# A table of energy above the bulk, mean nearest-neighbour distance and density of states near the Fermi level for single layers that contain selenium

The table below collects the energy above the bulk, mean nearest-neighbour distance and density of states near the Fermi level for 12 single layers that contain selenium, computed with rev-vdW-DF2 in VASP 6.6.1.

| crystal | energy above the bulk (J/m²) | mean nearest-neighbour distance (Å) | DOS within 0.2 eV of the Fermi level (states/eV per atom) |
|---|---|---|---|
| AlCuSe2 | 0.331 | 2.50 | 0.199 |
| HfSnTe2Se2 | 0.298 | 2.75 | 0.209 |
| Bi3Se4 | 0.307 | 2.92 | 0.335 |
| TiSn2Se6 | 0.315 | 2.64 | 0.254 |
| TaSnSe2S2 | 0.309 | 2.53 | 0.393 |
| HfTeSe | 0.339 | 2.74 | 0.255 |
| Nb2PdSe3S3 | 0.380 | 2.45 | 0.192 |
| FeCoTeSe | 0.438 | 2.33 | 0.521 |
| HfPtTeSe3 | 0.388 | 2.58 | 0.304 |
| TiPtTeSe3 | 0.403 | 2.52 | 0.273 |
| PtTeSe | 0.595 | 2.60 | 0.371 |
| CdSiTe2Se | 0.330 | 2.78 | 0.374 |

Sorting these crystals by density of states near the Fermi level tells us nothing clear about their energy above the bulk. Similar density of states near the Fermi level doesn't mean similar energy above the bulk, as PtTeSe (0.371 states/eV per atom) and CdSiTe2Se (0.374 states/eV per atom) show with an energy above the bulk of 0.595 J/m² and 0.330 J/m² respectively.